Crystals of two elements and their band gaps

For 9 crystals of two elements, the band gaps were obtained from RPBE+D3 calculations carried out with VASP, and the results are collected in the following table. All calculations start from geometries that had been relaxed with PBE+D3(BJ). Unlike the other columns, the mean atomic mass is determined by the formula alone and was not calculated.

```json
[
  {"crystal": "AsSe (P-3m1)", "mean atomic mass (u)": 76.95, "band gap (eV)": 0.0},
  {"crystal": "BiSe (P-3m1)", "mean atomic mass (u)": 143.98, "band gap (eV)": 0.0},
  {"crystal": "SnO (P4/nmm)", "mean atomic mass (u)": 67.35, "band gap (eV)": 0.0},
  {"crystal": "PSe (P-3m1)", "mean atomic mass (u)": 54.97, "band gap (eV)": 0.0},
  {"crystal": "InSe (P-6m2)", "mean atomic mass (u)": 96.90, "band gap (eV)": 0.4},
  {"crystal": "As2Se3 (C2/m)", "mean atomic mass (u)": 77.35, "band gap (eV)": 0.5},
  {"crystal": "BiI (C2/m)", "mean atomic mass (u)": 167.94, "band gap (eV)": 0.7},
  {"crystal": "SiSe2 (Ibam)", "mean atomic mass (u)": 62.01, "band gap (eV)": 1.6},
  {"crystal": "SiS2 (Ibam)", "mean atomic mass (u)": 30.74, "band gap (eV)": 2.7}
]
```

Within this set, the mean atomic mass does not follow the band gap in any recognizable way.